Here we look at 19 crystals of three elements. For each one, the elastic constant C13, elastic constant C12, maximum zone-centre phonon frequency without LO shift and shear modulus were calculated with PBEsol, using the unnamed code.

| crystal | structure | C13 (GPa) | C12 (GPa) | max. phonon at Γ, no LO shift (cm⁻¹) | shear modulus (GPa) |
|---|---|---|---|---|---|
| SrCaSb | I4/mmm | 15.60 | 19.91 | 213.4 | 26 |
| Cs2Sn2O3 | R-3m | 3.73 | 21.18 | 647.3 | 18 |
| MoSnO4 | I4_1md | 161.95 | 28.35 | 692.6 | 90 |
| MgSn2Sb2 | R-3m | 33.67 | 30.03 | 173.1 | 24 |
| InAlSb2 | P3m1 | 24.81 | 33.94 | 303.8 | 24 |
| ZnGeSb2 | I-42d | 39.27 | 39.32 | 222.1 | 28 |
| MgHgS2 | I-42d | 52.74 | 51.73 | 352.2 | 17 |
| Ti4Al5Ag | P4/mmm | 98.41 | 53.44 | 309.7 | 61 |
| ZnNiSn2 | P-3m1 | 52.24 | 71.31 | 235.6 | 40 |
| ZnCuO2 | P-4m2 | 140.06 | 89.74 | 514.4 | 29 |
| Ti7NbC4 | R3m | 72.43 | 96.43 | 727.9 | 72 |
| Zr2Hf2O | P4/mmm | 99.27 | 110.37 | 465.9 | 74 |
| TiMo2N | P4/nmm | 180.94 | 126.24 | 644.7 | 127 |
| Fe2CoPt5 | I4/mmm | 190.69 | 127.15 | 236.8 | 112 |
| TaNbGe | P3m1 | 149.50 | 127.58 | 277.4 | 38 |
| GaNi7P2 | I4/mmm | 165.53 | 149.76 | 404.9 | 82 |
| NbAl2Ru3 | P-3m1 | 163.24 | 154.78 | 330.7 | 115 |
| TiAgRu2 | I-4m2 | 180.00 | 211.61 | 238.9 | 92 |
| HfMo3N4 | P-6m2 | 224.98 | 231.64 | 636.9 | 136 |

The elastic constant C13 ranges from 3.73 GPa for Cs2Sn2O3 up to 224.98 GPa for HfMo3N4. The shear modulus and the elastic constant C13 tend to rise together in this table, although not without exception. Compare SrCaSb with MgHgS2. Although SrCaSb has the higher shear modulus of the two (26 GPa and 17 GPa), its elastic constant C13 of 15.60 GPa is lower than the 52.74 GPa of MgHgS2. Averaged over the 4 crystals that contain antimony, the elastic constant C13 is 28.34 GPa, compared with 129.05 GPa for the remaining crystals.